### A table of crystals that contain bromine with their minimum direct gap and elastic constant C33

Using VASP 6.6.1 with PBEsol, the minimum direct gap and elastic constant C33 were calculated for each of 16 crystals that contain bromine, and the table records the results.

```
crystal    structure  minimum direct gap (eV)  C33 (GPa)
Rb3BrCl2       P-3m1                    4.425       21.9
Cs3I2Br       P4/mmm                    3.851       26.9
LiBrF6           R-3                    3.763       60.4
Sr2H2BrCl       P4mm                    3.673       45.6
Rb3I2Br       P4/mmm                    3.533       31.9
CsZnBr3     P6_3/mmc                    3.241       44.3
Sc2BiBrO4     P4/mmm                    2.354      166.0
Tl2BrCl         R-3m                    1.939       25.9
Li4BrN          R-3m                    1.873       73.9
LuBi2BrO4     P4/mmm                    1.538       85.9
CsPbBrCl2     P4/mmm                    1.525       54.1
Tl2IBr        P4/mmm                    1.481       47.3
Ca2PBr         P-6m2                    1.356      123.3
KHfPBr2        P-6m2                    1.047       69.1
KZrPBr2        P-6m2                    0.871       66.8
AlSnBrN2       I-4m2                    0.343      251.1
```

As a rule, though not without exceptions, the crystals with the larger minimum direct gap were those with the lower elastic constant C33. One exception was LiBrF6. Its minimum direct gap of 3.763 eV was larger than the 1.939 eV of Tl2BrCl, but its elastic constant C33 of 60.4 GPa was higher than the 25.9 GPa of Tl2BrCl. Reading down the column, we found the highest elastic constant C33 for AlSnBrN2 (251.1 GPa) and the lowest elastic constant C33 for Rb3BrCl2 (21.9 GPa).